The table lists lattice parameter c and maximum zone-centre phonon frequency without LO shift for 8 crystals of space group P6_3/mcm. All values were calculated with r2SCAN in the unnamed code.

```
crystal    c (Å)  max. phonon at Γ, no LO shift (cm⁻¹)
La5Pb3C   7.0856                                428.79
Ba3P      8.0953                                255.10
La5Pb3Cl  6.9831                                200.89
La5Pb3Br  7.0478                                161.02
La5Sb3    6.6748                                144.78
La5Sn3    7.0755                                133.93
La5In3    7.1226                                124.45
La5Pb3    7.1347                                122.28
```

Lattice parameter c does not follow maximum zone-centre phonon frequency without LO shift in any clear way here. The lattice parameter c is largest for Ba3P and smallest for La5Sb3, at 8.0953 Å and 6.6748 Å respectively.